Using MACE 0.3.16 with MACE-MPA-0, I calculated the defect formation energy and maximum shift of a host atom of 9 point defects in crystals that contain hafnium, and these are the values.

| crystal | crystal structure | defect | defect formation energy (eV) | max. shift of a host atom (Å) |
|---|---|---|---|---|
| ZrHf2GeO8 | P2/m | Ge-on-Hf antisite, cell of 24 atoms | 6.304 | 0.117 |
| HfSiO4 | F-43m | O vacancy, cell of 23 atoms | 5.751 | 0.158 |
| HfSi5N8 | I-4 | N vacancy (next to 3 Si), cell of 27 atoms | 4.049 | 0.168 |
| CaHfAs2 | R-3m | Ca vacancy, −0.5% biaxial strain in the (0001) plane, cell of 27 atoms | 3.476 | 0.080 |
| Hf2CuSb3 | P-4m2 | Sb vacancy (5-fold site), cell of 23 atoms | 2.663 | 0.107 |
| Hf2Si | I4/mcm | Hf vacancy, cell of 23 atoms | 2.540 | 0.110 |
| Hf5Ga3 | P6_3/mcm | Hf vacancy (8-fold site), cell of 31 atoms | 1.650 | 0.136 |
| Zr2HfN3 | Cmcm | Zr-on-Hf antisite, cell of 24 atoms | 0.124 | 0.065 |
| ZrHfO4 | P-4m2 | Hf-on-Zr antisite, cell of 48 atoms | -0.609 | 0.035 |

- Crystals with a larger maximum shift of a host atom mostly have a higher defect formation energy as well.
- This does not hold for the Hf vacancy in Hf5Ga3 and the Ca vacancy in CaHfAs2. With 0.136 Å against 0.080 Å, the Hf vacancy in Hf5Ga3 has the larger maximum shift of a host atom, yet its defect formation energy is lower: 1.650 eV against 3.476 eV.
- The N vacancy in HfSi5N8 and the Ge-on-Hf antisite in ZrHf2GeO8 are a further exception: the N vacancy in HfSi5N8 has the larger maximum shift of a host atom (0.168 Å against 0.117 Å), yet its defect formation energy is lower than that of the Ge-on-Hf antisite in ZrHf2GeO8 (4.049 eV against 6.304 eV).
- The largest maximum shift of a host atom I found is that of the N vacancy in HfSi5N8 (0.168 Å). The smallest maximum shift of a host atom is that of the Hf-on-Zr antisite in ZrHfO4 (0.035 Å).
- Taking the 3 crystals that contain silicon separately, I get a mean maximum shift of a host atom of 0.145 Å. The other crystals average 0.090 Å.

Defect energies here are for neutral defects, with atoms exchanged with the pure elements.